Calculated mean nearest-neighbour distance and maximum atomic spin moment for films with (0001) faces that contain oxygen

Using VASP and PBEsol, we determined the mean nearest-neighbour distance and maximum atomic spin moment of 10 films with (0001) faces that contain oxygen. The table summarizes these results.

| crystal | crystal structure | film | mean nearest-neighbour distance (Å) | max. spin moment of an atom (μB) |
|---|---|---|---|---|
| Fe2O3(0001) | R-3c | 8.8 Å | 1.839 | 3.4 |
| V2O3(0001) | R-3c | 9.5 Å | 1.878 | 1.7 |
| TiNiO3(0001) | R-3 | 18.1 Å | 1.890 | 1.5 |
| Li2MnO2(0001) | P-3m1 | 5.2 Å | 1.993 | 4.4 |
| TiOF(0001) | R-3m | 5.8 Å | 2.083 | 0.9 |
| Gd2O3(0001) | P-3m1 | 17.5 Å | 2.299 | 6.8 |
| Nd2O3(0001) | P-3m1 | 6.0 Å | 2.330 | 2.9 |
| Gd2SO2(0001) | – | 12 Å, S at the surface | 2.438 | 6.8 |
| Gd2SeO2(0001) | – | 12 Å, Se at the surface | 2.458 | 6.8 |
| Ce2SO2(0001) | – | 12 Å, S at the surface | 2.483 | 0.9 |

No clear relation between the mean nearest-neighbour distance and the maximum atomic spin moment was found in this table.